Below are the effective hole mass and effective electron mass of 12 crystals of space group P3m1. All values come from revTPSS calculations run in VASP. Before these calculations, all structures were relaxed with PBEsol.

```
crystal    hole mass (mₑ)  electron mass (mₑ)
AlIn2AsP2           0.168               0.082
SiPbC2              0.182               0.085
ZnHgS2              0.242               0.086
ZnCdSe2             0.260               0.094
Zn2CdHgS4           0.385               0.126
MgZn2SeS2           0.366               0.176
YAlN2               1.863               0.238
Al2InAsP2           0.242               0.334
SiSnC2              0.452               0.349
AlB2PN2             0.364               0.507
ZrSiC2              0.772               0.532
Si2GeSnO8           2.175               0.568
```

- Looking at the effective hole mass, Si2GeSnO8 comes out on top with 2.175 mₑ, and AlIn2AsP2 comes last with 0.168 mₑ.
- Broadly speaking, the crystals whose effective electron mass is larger are also the ones whose effective hole mass is larger.
- For Al2InAsP2 against Zn2CdHgS4 it works the other way: the larger effective electron mass belongs to Al2InAsP2 (0.334 mₑ against 0.126 mₑ), but the effective hole mass of Al2InAsP2 is smaller (0.242 mₑ against 0.385 mₑ).